Calculations with GAM in VASP 6.6.1 give the maximum atomic spin moment and gap between filled and empty levels of 10 point defects in crystals that contain oxygen, collected in the table below. The atoms sit where a prior relaxation with r2SCAN placed them.

<table>
<tr><th>crystal</th><th>crystal structure</th><th>defect</th><th>max. spin moment of an atom (μB)</th><th>gap between filled and empty levels (eV)</th></tr>
<tr><td>MnNiHO3</td><td>Cmc2_1</td><td>Ni vacancy, cell of 23 atoms</td><td>3.663</td><td>0.0</td></tr>
<tr><td>Bi2SeO2</td><td>I4/mmm</td><td>3.85% Ru</td><td>3.412</td><td>0.3</td></tr>
<tr><td>GeO2</td><td>Pbcn</td><td>Co-doped, cell of 24 atoms</td><td>3.031</td><td>0.2</td></tr>
<tr><td>Ta2VO6</td><td>P4_2/mnm</td><td>Nb-doped, cell of 36 atoms</td><td>2.467</td><td>0.0</td></tr>
<tr><td>TiVO3</td><td>R3c</td><td>O vacancy, cell of 39 atoms</td><td>2.286</td><td>0.4</td></tr>
<tr><td>SiO2</td><td>C2/c</td><td>Yb-doped, cell of 36 atoms</td><td>0.732</td><td>0.0</td></tr>
<tr><td>Sc3Al3WO12</td><td>R3</td><td>Al vacancy, cell of 37 atoms</td><td>0.663</td><td>1.1</td></tr>
<tr><td>WSnO5</td><td>C2</td><td>Al-doped, cell of 28 atoms</td><td>0.649</td><td>0.1</td></tr>
<tr><td>Ga4CdO7</td><td>C2/c</td><td>Hg-doped, cell of 24 atoms</td><td>0.410</td><td>0.2</td></tr>
<tr><td>BaAl2O4</td><td>P6_322</td><td>Cd-doped, cell of 42 atoms</td><td>0.158</td><td>0.0</td></tr>
</table>

Looking at maximum atomic spin moment alone, the Ni vacancy in MnNiHO3 leads with 3.663 μB, and Cd-doped BaAl2O4 trails with 0.158 μB. In this table, maximum atomic spin moment and gap between filled and empty levels show no clear relation to each other.